We worked through 12 films with (001) faces that contain sulfur in UPET 0.3.1, computing the mean nearest-neighbour distance and surface energy of each with PET-MAD-S 1.6, and the results went into the table below.

| crystal | crystal structure | film | mean nearest-neighbour distance (Å) | surface energy (J/m²) |
|---|---|---|---|---|
| Ba2SrS3(001) | Immm | 13.2 Å | 3.04 | 0.72 |
| SnS2(001) | Fd-3m | 10.4 Å | 2.52 | 0.42 |
| SnTeS(001) | F-43m | 16.9 Å | 2.68 | 0.23 |
| Pb4TeSe2S(001) | C2/m | 14.2 Å | 2.84 | 0.37 |
| ReTeS(001) | F-43m | 15.2 Å | 2.46 | 0.59 |
| LaS(001) | rock salt | 5.8 Å | 2.91 | 0.66 |
| CuAsS(001) | Pnma | 8.1 Å | 2.20 | 1.11 |
| BaS(001) | rock salt | 9.6 Å | 3.16 | 0.39 |
| ThS2(001) | Pnma | 8.6 Å | 2.80 | 0.56 |
| AgPbAsS3(001) | P2_1/c | 7.2 Å | 2.42 | 0.25 |
| GaW4S8(001) | F-43m | 9.8 Å | 2.32 | 0.54 |
| PbS(001) | rock salt | 14.8 Å | 2.84 | 0.26 |

We looked for a link between surface energy and mean nearest-neighbour distance and, for these crystals, did not find a clear one.